**Band gap, density, mean nearest-neighbour distance and formation energy, computed for crystals that contain phosphorus**

Values of band gap, density, mean nearest-neighbour distance and formation energy for 8 crystals that contain phosphorus are given below. They were computed with VASP using r2SCAN.

```
crystal,band gap (eV),density (g/cm³),mean nearest-neighbour distance (Å),formation energy (eV/atom)
K2PbP3 (R-3m),0.0,4.35,3.08,-0.0041
AlP2 (P6/mmm),0.0,3.20,2.51,0.5164
Al7InSb3As2P3 (Pm),0.8,3.81,2.45,-0.4351
Mg2Ge2SbAs2P (C2),1.1,4.05,2.45,-0.3006
LaZnPO (R-3m),1.5,5.65,2.42,-2.1187
Ga4SbAsP2 (Pm),0.6,4.89,2.41,-0.3685
In2PN (P3m1),0.0,5.59,2.28,-0.0557
CuSiP2 (I-42d),0.0,3.60,2.26,-0.1724
```

The largest value of formation energy belongs to AlP2 (0.5164 eV/atom), the smallest to LaZnPO (-2.1187 eV/atom). The data show a general tendency for band gap to fall as formation energy rises. Mg2Ge2SbAs2P and Al7InSb3As2P3 do not follow this tendency. The formation energy of Mg2Ge2SbAs2P is higher (-0.3006 eV/atom vs. -0.4351 eV/atom), yet its band gap is larger than that of Al7InSb3As2P3 (1.1 eV vs. 0.8 eV).